Calculations with PBE in Quantum ESPRESSO supply the mean nearest-neighbour distance and formation energy of 8 crystals of three elements, and the table collects the results. The mean atomic mass requires no calculation of the crystal at all, since it follows from the formula.

```
crystal    structure  mean atomic mass (u)  mean nearest-neighbour distance (Å)  formation energy (eV/atom)
Mg2In3Ag3      P-6m2                 89.58                                2.995                      −0.086
Hg5Te2S3         R3m                135.43                                2.640                      −0.118
ZrTaAl4         Imma                 63.35                                2.783                      −0.366
NbCo6Mo        P-6m2                 67.81                                2.489                      −0.093
Mg5Te2S3         R3m                 47.29                                2.533                      −1.148
TaNbO5          Cmcm                 50.55                                1.917                      −2.637
LiMg2Ag3       P-3m1                 63.19                                2.822                      −0.244
Hf3GeO8           Cm                 61.34                                1.948                      −2.910
```

A general trend links the two properties, in that a larger mean nearest-neighbour distance usually comes with a higher formation energy. A counterexample is provided by ZrTaAl4, whose mean nearest-neighbour distance of 2.783 Å is larger than the 2.489 Å of NbCo6Mo, while its formation energy (−0.366 eV/atom) is nevertheless lower than the −0.093 eV/atom of NbCo6Mo.